**Table of formation energy, volume per atom and density for crystals of space group R3m**

The formation energy, volume per atom and density given here for 15 crystals of space group R3m came from PET-OMat-S calculations run in UPET 0.3.1. The mean atomic mass in the table was not a result of the calculations but followed from the formula.

```json
[
  {"crystal": "InCuSe2", "formation energy (eV/atom)": -0.39, "volume per atom (Å³)": 25.30, "density (g/cm³)": 5.52, "mean atomic mass (u)": 84.08},
  {"crystal": "B2AsN", "formation energy (eV/atom)": 0.13, "volume per atom (Å³)": 9.93, "density (g/cm³)": 4.62, "mean atomic mass (u)": 27.64},
  {"crystal": "ZrTiCN", "formation energy (eV/atom)": -1.34, "volume per atom (Å³)": 11.28, "density (g/cm³)": 6.08, "mean atomic mass (u)": 41.28},
  {"crystal": "GeC4", "formation energy (eV/atom)": 0.77, "volume per atom (Å³)": 8.20, "density (g/cm³)": 4.89, "mean atomic mass (u)": 24.13},
  {"crystal": "Co2PtRuSi8", "formation energy (eV/atom)": -0.41, "volume per atom (Å³)": 14.31, "density (g/cm³)": 6.18, "mean atomic mass (u)": 53.22},
  {"crystal": "CdPbTe2", "formation energy (eV/atom)": -0.33, "volume per atom (Å³)": 42.13, "density (g/cm³)": 5.66, "mean atomic mass (u)": 143.70},
  {"crystal": "Co2Cu2Ag", "formation energy (eV/atom)": 0.25, "volume per atom (Å³)": 12.75, "density (g/cm³)": 9.19, "mean atomic mass (u)": 70.57},
  {"crystal": "Pb5TeSeS3", "formation energy (eV/atom)": -0.52, "volume per atom (Å³)": 29.20, "density (g/cm³)": 7.61, "mean atomic mass (u)": 133.88},
  {"crystal": "Li4CuAgSb2", "formation energy (eV/atom)": -0.43, "volume per atom (Å³)": 17.16, "density (g/cm³)": 5.36, "mean atomic mass (u)": 55.34},
  {"crystal": "Y3ZnTlAsP3", "formation energy (eV/atom)": -0.81, "volume per atom (Å³)": 31.01, "density (g/cm³)": 4.19, "mean atomic mass (u)": 78.26},
  {"crystal": "SrSnS3", "formation energy (eV/atom)": -0.75, "volume per atom (Å³)": 24.52, "density (g/cm³)": 4.10, "mean atomic mass (u)": 60.50},
  {"crystal": "NaSc3HgSb3As", "formation energy (eV/atom)": -0.35, "volume per atom (Å³)": 32.10, "density (g/cm³)": 4.59, "mean atomic mass (u)": 88.74},
  {"crystal": "Al4SiC2", "formation energy (eV/atom)": 0.16, "volume per atom (Å³)": 14.01, "density (g/cm³)": 2.71, "mean atomic mass (u)": 22.86},
  {"crystal": "MgCd3HgS5", "formation energy (eV/atom)": -0.69, "volume per atom (Å³)": 25.69, "density (g/cm³)": 4.67, "mean atomic mass (u)": 72.24},
  {"crystal": "Ta3VMoC5", "formation energy (eV/atom)": -0.44, "volume per atom (Å³)": 10.66, "density (g/cm³)": 11.68, "mean atomic mass (u)": 74.98}
]
```

In most pairs of crystals, the one with the higher mean atomic mass also had the larger volume per atom. Ta3VMoC5 and Co2PtRuSi8 did not fit this. The mean atomic mass of Ta3VMoC5 was higher (74.98 u against 53.22 u), but its volume per atom, 10.66 Å³, was smaller than the 14.31 Å³ of Co2PtRuSi8.

Another exception was found for B2AsN, which had a higher mean atomic mass than Al4SiC2 (27.64 u and 22.86 u) but a volume per atom that was smaller (9.93 Å³ and 14.01 Å³). The volume per atom ranged from 8.20 Å³ for GeC4 to 42.13 Å³ for CdPbTe2.

These calculations did not show whether all of these crystals can be made, and some of them exist only on paper.